The table holds effective electron mass, maximum zone-centre phonon frequency without LO shift and minimum optical phonon frequency for 10 crystals that contain gallium. The values come from PBE calculations run in VASP 6.6.1. No calculation lies behind the mean atomic mass. The formula fixes it.

\begin{tabular}{lrrrrr}
\hline
crystal & structure & electron mass (mₑ) & mean atomic mass (u) & max. phonon at Γ, no LO shift (cm⁻¹) & min. optical phonon at Γ (cm⁻¹) \\
\hline
TaGaC2 & R3m & 0.444 & 68.7 & 759.7 & 118 \\
ScZnGaO4 & R3m & 0.328 & 34.9 & 625.4 & 99 \\
Lu2AlGaO6 & R3 & 0.389 & 54.3 & 658.6 & 124 \\
Sc2AlGaN4 & Cm & 0.412 & 30.3 & 669.5 & 113 \\
AlGaCu2O4 & P-3m1 & 0.522 & 36.0 & 746.6 & 61 \\
Ga4AsP3 & P-43m & 0.089 & 55.8 & 338.0 & 90 \\
LiGaS2 & P3m1 & 0.199 & 35.2 & 450.9 & 80 \\
Sc2AlGaN4 & R3m & 0.388 & 30.3 & 688.1 & 106 \\
GaAlSb2 & Pmn2\_1 & 0.030 & 85.1 & 314.3 & 53 \\
Ga2Ge2O7 & C2/c & 0.289 & 36.1 & 867.0 & 81 \\
\hline
\end{tabular}

The tendency is clear but not strict: a larger effective electron mass usually means a higher maximum zone-centre phonon frequency without LO shift. Compare Sc2AlGaN4 (Cm) with Ga2Ge2O7: effective electron mass 0.412 mₑ against 0.289 mₑ, maximum zone-centre phonon frequency without LO shift 669.5 cm⁻¹ against 867.0 cm⁻¹. The effective electron mass of Sc2AlGaN4 (Cm) is larger, yet its maximum zone-centre phonon frequency without LO shift is lower. Effective electron mass ranges from 0.030 mₑ for GaAlSb2 to 0.522 mₑ for AlGaCu2O4.